### Crystals that contain gallium: calculated Young's modulus and Fermi velocity

This memo covers 7 crystals that contain gallium. Their Young's modulus and Fermi velocity come from PBEsol calculations run in Quantum ESPRESSO and are given in the table that follows.

\begin{tabular}{lrrr}
\hline
crystal & structure & Young's modulus (GPa) & mean Fermi velocity (×10⁵ m/s) \\
\hline
GaAu3 & Cu3Au type & 36.78 & 9.1 \\
LiGa3 & Cu3Au type & 62.62 & 12.5 \\
GaPd & CsCl type & 85.90 & 8.9 \\
LiGa2Pd & Heusler & 90.72 & 10.7 \\
VGaNi2 & Heusler & 113.62 & 2.3 \\
Ga2RhRu & Heusler & 275.92 & 7.8 \\
Ga2IrRu & Heusler & 278.86 & 7.5 \\
\hline
\end{tabular}

Of the crystals listed, LiGa3 has the highest Fermi velocity (12.5 ×10⁵ m/s) and VGaNi2 has the lowest Fermi velocity (2.3 ×10⁵ m/s). In most rows, a higher Young's modulus is paired with a lower Fermi velocity. Treat this as a tendency, not a rule. LiGa3 and GaAu3 go against this tendency. The Young's modulus of LiGa3 (62.62 GPa) is higher than that of GaAu3 (36.78 GPa), yet its Fermi velocity (12.5 ×10⁵ m/s) is higher than the Fermi velocity of GaAu3 (9.1 ×10⁵ m/s).